The volume per atom and maximum zone-centre phonon frequency without LO shift reported here for 6 crystals that contain holmium are calculated values. They were obtained with MACE 0.3.16, using MACE-MPA-0.

| crystal | structure | volume per atom (Å³) | max. phonon at Γ, no LO shift (cm⁻¹) |
|---|---|---|---|
| HoAs | rock salt | 24.4 | 156.19 |
| HoNiSb | half-Heusler | 21.3 | 174.93 |
| HoIr2Sn2 | I4/mmm | 21.2 | 238.87 |
| HoGa3Cd2Co | P-4m2 | 19.5 | 202.72 |
| HoOs2Ge2 | I4/mmm | 18.0 | 258.11 |
| Ho2SO2 | P-3m1 | 16.4 | 437.89 |

Where the maximum zone-centre phonon frequency without LO shift is higher, the volume per atom is mostly smaller. An exception to this trend is HoIr2Sn2: its maximum zone-centre phonon frequency without LO shift is higher than that of HoGa3Cd2Co (238.87 cm⁻¹ vs 202.72 cm⁻¹), yet its volume per atom is larger (21.2 Å³ vs 19.5 Å³). The maximum zone-centre phonon frequency without LO shift is highest for Ho2SO2 (437.89 cm⁻¹) and lowest for HoAs (156.19 cm⁻¹).